### Status of the work function and density of states near the Fermi level calculations for films with (010) faces

In this round I calculated work function and density of states near the Fermi level for 8 films with (010) faces using VASP with r2SCAN, and I list the values here. Before these calculations, the structures had been relaxed with PBE.

| crystal | crystal structure | film | work function (eV) | DOS within 0.2 eV of the Fermi level (states/eV per atom) |
|---|---|---|---|---|
| NbW(010) | Cmmm | 11.4 Å | 4.6 | 0.8 |
| TiNbO4(010) | Cmmm | 10.2 Å | 4.2 | 0.6 |
| ZrTiCrN3(010) | Imm2 | 6.6 Å | 3.0 | 0.3 |
| W3Mo2(010) | Fmmm | 4.5 Å | 4.6 | 0.9 |
| WSiGe(010) | Fmm2 | 14.0 Å | 4.4 | 0.5 |
| Ta2NbCN2(010) | Amm2 | 4.6 Å | 4.5 | 1.0 |
| HfTi3N4(010) | C2/m | 7.7 Å | 3.1 | 0.5 |
| Al2Ni3Sb2(010) | Cm | 3.9 Å | 4.6 | 0.6 |

Ta2NbCN2(010) comes out with the highest density of states near the Fermi level in the table, 1.0 states/eV per atom, while the lowest density of states near the Fermi level, 0.3 states/eV per atom, belongs to ZrTiCrN3(010). I see a general tendency for a larger work function to go with a higher density of states near the Fermi level. The trend does not hold for NbW(010) and Ta2NbCN2(010). Although the work function of NbW(010) is larger (4.6 eV compared with 4.5 eV), its density of states near the Fermi level of 0.8 states/eV per atom is lower than the 1.0 states/eV per atom of Ta2NbCN2(010). For the 3 entries that contain titanium, I get a mean density of states near the Fermi level of 0.5 states/eV per atom. The other crystals give a mean of 0.8 states/eV per atom.